Table of density of states near the Fermi level and outward shift of the neighbours for point defects in crystals that contain yttrium

Listed below are 10 point defects in crystals that contain yttrium. For each, the density of states near the Fermi level and outward shift of the neighbours were obtained by calculation with PBEsol in GPAW.

| crystal | crystal structure | defect | DOS within 0.4 eV of the Fermi level (states/eV per atom) | mean outward shift of neighbours (Å) |
|---|---|---|---|---|
| YAs | rock salt | As vacancy, cell of 31 atoms | 0.2 | 0.052 |
| Y2AlSi2 | Immm | Y-on-Al antisite, +1.5% biaxial strain in the (001) plane, cell of 35 atoms | 0.5 | 0.099 |
| YB2C2 | P4/mbm | C vacancy, cell of 39 atoms | 0.2 | 0.067 |
| YHfFe4 | F-43m | Hf vacancy, cell of 23 atoms | 1.0 | 0.003 |
| YB6 | Pm-3m | Y vacancy, cell of 27 atoms | 0.1 | -0.009 |
| YMo4N5 | P4/mmm | N vacancy (4-fold site), cell of 29 atoms | 0.6 | -0.128 |
| YCI | – | Y-on-I antisite, sheet, cell of 24 atoms | 0.4 | 0.049 |
| YAu | CsCl type | Y vacancy, cell of 31 atoms | 0.7 | 0.184 |
| YNbSi4 | Amm2 | Y vacancy, cell of 29 atoms | 0.3 | -0.127 |
| YGa3 | P6_3/mmc | Ga vacancy, cell of 23 atoms | 0.4 | -0.028 |

No systematic dependence of the density of states near the Fermi level on the outward shift of the neighbours can be discerned among the crystals listed. Of all crystals listed, the Hf vacancy in YHfFe4 has the highest density of states near the Fermi level (1.0 states/eV per atom) and the Y vacancy in YB6 the lowest (0.1 states/eV per atom).